**Calculated formation energy, maximum zone-centre phonon frequency without LO shift and transverse speed of sound for crystals that contain chromium**

This log entry collects the formation energy, maximum zone-centre phonon frequency without LO shift and transverse speed of sound of 10 crystals that contain chromium, calculated at the PBEsol level in the unnamed code.

```
crystal   structure  formation energy (eV/atom)  max. phonon at Γ, no LO shift (cm⁻¹)  transverse speed of sound (km/s)
Cr5W2          C2/m                       0.101                                 308.8                             3.340
Nb5Cr4W      P4/mmm                       0.049                                 282.8                             2.619
CrCoRuSi      F-43m                      −0.326                                 306.5                             3.056
CrMoCN        P-6m2                      −0.364                                 722.8                             5.668
CrWSi4         C2/m                      −0.441                                 471.1                             4.945
Ti2CrPt     Heusler                      −0.540                                 282.0                             2.772
VCrB4          Pmma                      −0.588                                 962.9                             6.318
ZrCrCN       P4/mmm                      −0.698                                 660.1                             4.867
Ti2CrN3        C2/m                      −1.454                                 631.5                             5.588
CaCr2O4    I4_1/amd                      −2.284                                 665.2                             3.123
```

- There is a general tendency for a higher transverse speed of sound to come with a higher maximum zone-centre phonon frequency without LO shift.
- An exception is CrWSi4 against CaCr2O4. Its transverse speed of sound is higher (4.945 km/s against 3.123 km/s), yet its maximum zone-centre phonon frequency without LO shift is lower (471.1 cm⁻¹ against 665.2 cm⁻¹).
- At the top of the range sits VCrB4, with a transverse speed of sound of 6.318 km/s. Nb5Cr4W is at the bottom with 2.619 km/s.
- The 3 crystals that contain nitrogen have a mean transverse speed of sound of 5.374 km/s, against 3.739 km/s for the rest.

These calculations do not show whether all of these crystals can be made. Some exist only on paper.